### Films with (001) faces and their work function and density of states near the Fermi level

We calculated work function and density of states near the Fermi level for 6 films with (001) faces with rVV10, using VASP, and put the results in the table below. Before any of this, the crystal structures were relaxed using PBEsol.

```
crystal       crystal structure                     film  work function (eV)  DOS within 0.2 eV of the Fermi level (states/eV per atom)
ZrC(001)              rock salt                   14.0 Å                4.25                                                       0.13
MoSi2(001)               I4/mmm                   15.6 Å                4.59                                                       0.25
W2MoSi6(001)               Fmmm                   20.4 Å                4.46                                                       0.33
GaAu(001)                  Pnma                    6.3 Å                4.20                                                       0.35
Ta(001)                     bcc                    8.2 Å                4.16                                                       0.80
Co(001)                       –  10 Å, Co at the surface                4.94                                                       1.12
```

The range of work function runs from 4.16 eV for Ta(001) up to 4.94 eV for Co(001). As far as this table goes, work function and density of states near the Fermi level look unrelated.